Listed are 7 crystals that contain tantalum. For each, elastic constant C44, Poisson's ratio, elastic constant C33 and shear modulus were calculated with PET-OMat-S, using UPET.

```
crystal    structure  C44 (GPa)  Poisson's ratio  C33 (GPa)  shear modulus (GPa)
Ta4NbC5         R-3m        212            0.263        493               174.83
ZrTaC2          R-3m        207            0.215        474               185.08
TaNb2B2       P4/mbm        179            0.229        435               166.99
Ta2Mo3          R-3m        104            0.330        316                88.58
Ta3Cr3N4        P4mm         91            0.289        464               138.68
Ta3NbC2         P3m1         84            0.296        435               107.20
Ta3Mn3Al2        R3m         61            0.344        257                55.04
```

Of all entries, Ta3Mn3Al2 has the highest Poisson's ratio, at 0.344, and ZrTaC2 the lowest, at 0.215. Shear modulus and Poisson's ratio tend to move in opposite directions across the table. The tendency does not hold for Ta4NbC5 compared with TaNb2B2. Although Ta4NbC5 has the higher shear modulus (174.83 GPa, against 166.99 GPa for TaNb2B2), its Poisson's ratio of 0.263 is higher than the 0.229 of TaNb2B2.